Table of density, formation energy and volume per atom for crystals that contain molybdenum

The table below lists the density, formation energy and volume per atom of 15 crystals that contain molybdenum. I calculated all values with PBE in VASP.

| crystal | structure | density (g/cm³) | formation energy (eV/atom) | volume per atom (Å³) |
|---|---|---|---|---|
| TaMoN2 | C2/m | 12.03 | -0.6921 | 10.52 |
| TaNbMo2 | P2/m | 11.47 | -0.0909 | 16.85 |
| Nb2NiWMo4 | P4/nmm | 10.64 | 0.0775 | 15.84 |
| HfMo3N4 | P4/mmm | 10.21 | -0.4884 | 10.62 |
| TaMo5N6 | P-6m2 | 9.97 | -0.4507 | 10.34 |
| NbNi6Mo | P2_1/m | 9.26 | -0.2088 | 12.13 |
| Nb2MoN3 | P-62m | 8.52 | -0.8172 | 10.52 |
| ZrNb2Mo3N6 | P3m1 | 8.40 | -0.6619 | 10.70 |
| La2MoSbTe2 | P-4m2 | 7.06 | -0.6128 | 29.41 |
| Ba2TiMoO6 | Fm-3m | 6.41 | -2.7349 | 13.33 |
| ReW2MoO12 | P4mm | 6.18 | -1.9377 | 14.14 |
| Re2MoO9 | I4/mmm | 6.17 | -1.7144 | 13.73 |
| WMoO5 | I4mm | 4.74 | -1.8931 | 18.01 |
| CrMoTeO9 | Amm2 | 4.20 | -1.2556 | 13.81 |
| KMoO4 | I4_1/a | 3.18 | -1.7288 | 17.32 |

Crystals with a higher density mostly have a higher formation energy as well. TaMoN2 and NbNi6Mo go against this: with 12.03 g/cm³ against 9.26 g/cm³, TaMoN2 has the higher density, while its formation energy (-0.6921 eV/atom) is lower than that of NbNi6Mo (-0.2088 eV/atom). I find the highest formation energy for Nb2NiWMo4, 0.0775 eV/atom, and the lowest for Ba2TiMoO6, -2.7349 eV/atom. The mean formation energy is -1.8774 eV/atom for the 6 crystals that contain oxygen and -0.4384 eV/atom for all other crystals here.